Let's look at 8 crystals that contain osmium. We use SevenNet 0.13.0 with SevenNet-l3i5 to calculate their mean nearest-neighbour distance, formation energy and elastic constant C12, and the table sums them up.

<table>
<tr><th>crystal</th><th>structure</th><th>mean nearest-neighbour distance (Å)</th><th>formation energy (eV/atom)</th><th>C12 (GPa)</th></tr>
<tr><td>K2LiOs2O6</td><td>R-3</td><td>2.16</td><td>−1.2621</td><td>59</td></tr>
<tr><td>Os4Si3Ge</td><td>R3</td><td>2.42</td><td>−0.2614</td><td>118</td></tr>
<tr><td>IrOsGe</td><td>P4/nmm</td><td>2.54</td><td>0.0604</td><td>275</td></tr>
<tr><td>MgOsP2</td><td>R3m</td><td>2.30</td><td>−0.0915</td><td>138</td></tr>
<tr><td>Ni3Os</td><td>I4/mmm</td><td>2.53</td><td>0.1040</td><td>314</td></tr>
<tr><td>NbCo3Cu3Os</td><td>P-4m2</td><td>2.56</td><td>0.2100</td><td>182</td></tr>
<tr><td>Na2OsSe4</td><td>P-62m</td><td>2.64</td><td>−0.3945</td><td>28</td></tr>
<tr><td>Ni2OsSi</td><td>Heusler</td><td>2.51</td><td>0.1702</td><td>260</td></tr>
</table>

When the formation energy goes up, the elastic constant C12 mostly goes up with it. Not every pair follows it. NbCo3Cu3Os has a formation energy of 0.2100 eV/atom and IrOsGe one of 0.0604 eV/atom, but the elastic constant C12 of NbCo3Cu3Os is 182 GPa, which is lower than the 275 GPa of IrOsGe. The elastic constant C12 runs from 28 GPa for Na2OsSe4 up to 314 GPa for Ni3Os.